Below are the formation energy, longitudinal speed of sound, density and Young's modulus of 16 crystals that contain boron. All values were calculated with MACE-MPA-0, using MACE.

| crystal | structure | formation energy (eV/atom) | longitudinal speed of sound (km/s) | density (g/cm³) | Young's modulus (GPa) |
|---|---|---|---|---|---|
| SrB6 | Pm-3m | -0.466 | 9.00 | 3.47 | 229 |
| AlBPN | Pmc2_1 | -0.573 | 7.65 | 2.87 | 115 |
| VB2 | P6_3/mmc | -0.600 | 10.94 | 4.79 | 485 |
| Ga2BP3 | P3m1 | -0.167 | 6.22 | 3.81 | 111 |
| Ti5NiSiPbB | Pm | -0.429 | 5.85 | 6.60 | 175 |
| Fe2Co21B6 | Fm-3m | -0.174 | 6.72 | 8.26 | 284 |
| Al3B3Bi2SbAs3 | Cm | 0.148 | 4.41 | 5.56 | 78 |
| GaB2AsN4 | Pm | -0.115 | 7.40 | 5.03 | 188 |
| GaB3Sb3P | R3m | 0.221 | 5.12 | 5.52 | 96 |
| Mg3B2S6 | Pnnm | -0.952 | 6.35 | 2.36 | 70 |
| Ta2B | CdI2 type | -0.380 | 5.16 | 14.14 | 207 |
| GaBSbP | P3m1 | -0.002 | 5.20 | 4.86 | 106 |
| GaInB2N4 | P2/m | -0.371 | 6.46 | 4.66 | 126 |
| FeCo2NiB4 | Pm | -0.322 | 7.63 | 7.34 | 317 |
| Co2W2BAs | Pmn2_1 | -0.216 | 5.80 | 13.52 | 298 |
| V3MnAl2B4 | Cm | -0.614 | 9.18 | 5.09 | 361 |

In most cases, a crystal whose longitudinal speed of sound is higher has a lower formation energy. GaB2AsN4 and Ta2B run against this tendency. GaB2AsN4 has the higher longitudinal speed of sound, 7.40 km/s against 5.16 km/s, but its formation energy, -0.115 eV/atom, is higher than the -0.380 eV/atom of Ta2B.

Another counterexample: the longitudinal speed of sound is higher for SrB6 (9.00 km/s) than for Mg3B2S6 (6.35 km/s), whereas the formation energy is higher for SrB6 (-0.466 eV/atom) than for Mg3B2S6 (-0.952 eV/atom). For Mg3B2S6, the longitudinal speed of sound is 6.35 km/s and the formation energy is -0.952 eV/atom. For GaInB2N4, these are 6.46 km/s and -0.371 eV/atom. The longitudinal speed of sound is nearly the same, the formation energy clearly is not.